## Calculated density of states near the Fermi level, distance to the site's neighbours and change in volume per atom for point defects in crystals that contain silicon

Below are density of states near the Fermi level, distance to the site's neighbours and change in volume per atom of 11 point defects in crystals that contain silicon. All values were calculated in GPAW with LDA.

| crystal | crystal structure | defect | DOS within 0.4 eV of the Fermi level (states/eV per atom) | mean distance to neighbours (Å) | change in volume (%) |
|---|---|---|---|---|---|
| SiGe7 | R3 | B-doped, cell of 32 atoms | 0.2 | 2.1088 | -2.8 |
| TaSiC2 | P6_3mc | 25% N | 0.5 | 1.9713 | -2.3 |
| Ta5Si3 | I4/mcm | 5% Nb | 0.4 | 2.5310 | 0.0 |
| Si3Ge2C | I-4m2 | N-doped, cell of 30 atoms | 0.2 | 2.1086 | 0.6 |
| NiSi | Pmmn | 25% Al | 0.2 | 2.3779 | 1.4 |
| NbSi2C3 | P3m1 | 16.7% B | 0.3 | 2.0618 | 1.8 |
| Si6Ge5C | Cm | Sn-doped, cell of 36 atoms | 0.1 | 2.5213 | 1.9 |
| VSi2 | P6_222 | 16.7% Ge | 0.5 | 2.5744 | 2.2 |
| TaSi2 | Fddd | 25% Zr | 0.3 | 2.8700 | 2.5 |
| WMoSi3Ge | P4mm | Pb-doped, cell of 24 atoms | 0.3 | 2.8001 | 5.9 |
| PtSi | Pnma | 25% Zr | 0.5 | 2.7569 | 6.7 |

The distance to the site's neighbours is largest for TaSi2 with 25% Zr (2.8700 Å) and smallest for TaSiC2 with 25% N (1.9713 Å). In most cases a crystal with a larger distance to the site's neighbours also has a larger change in volume per atom.

Ta5Si3 with 5% Nb is an exception: its distance to the site's neighbours is larger than that of NbSi2C3 with 16.7% B (2.5310 Å against 2.0618 Å), yet its change in volume per atom is smaller (0.0 % against 1.8 %). Another exception: TaSi2 with 25% Zr exceeds PtSi with 25% Zr in distance to the site's neighbours (2.8700 Å against 2.7569 Å), while its change in volume per atom of 2.5 % is smaller than the 6.7 % of PtSi with 25% Zr. Averaged over the 4 crystals that contain carbon, the distance to the site's neighbours is 2.1658 Å. Over the others it is 2.5742 Å.